The table lists volume per atom, minimum optical phonon frequency, density and maximum zone-centre phonon frequency without LO shift for 8 crystals of space group P-3m1 that contain sulfur. All values were calculated with SevenNet-0 in SevenNet.

| crystal | volume per atom (Å³) | min. optical phonon at Γ (cm⁻¹) | density (g/cm³) | max. phonon at Γ, no LO shift (cm⁻¹) |
|---|---|---|---|---|
| Sr2ZrHfS6 | 25.5 | -127.24 | 4.151 | 372.5 |
| Sr2ZrGeS6 | 24.2 | -95.38 | 3.650 | 365.2 |
| Ba2TiNbS6 | 23.7 | -47.96 | 4.255 | 353.5 |
| Y2S3 | 23.5 | 87.31 | 3.871 | 283.6 |
| ScGaAu2S4 | 22.5 | 26.99 | 5.887 | 358.1 |
| Ag3Bi2SbS6 | 22.3 | -93.12 | 6.549 | 251.4 |
| Zr2HfS6 | 20.4 | 63.05 | 5.007 | 268.6 |
| Nb4BCS2 | 14.1 | -33.52 | 6.755 | 468.4 |

A higher density tends to go with a smaller volume per atom. This is a tendency, not a strict rule. An exception: Sr2ZrHfS6 has a higher density than Sr2ZrGeS6 (4.151 g/cm³ against 3.650 g/cm³), yet its volume per atom of 25.5 Å³ is larger than the 24.2 Å³ of Sr2ZrGeS6. Sr2ZrHfS6 has the larger volume per atom, yet it is denser than Sr2ZrGeS6. Its atoms are heavier on average: 64 u against 53 u. Density is the mean atomic mass divided by the volume per atom, so the heavier atoms outweigh the larger volume. The highest density is found for Nb4BCS2, with 6.755 g/cm³. The lowest is found for Sr2ZrGeS6, with 3.650 g/cm³.

Imaginary phonon frequencies are given as negative numbers in this table. Where one appears, the structure is not stable in this form.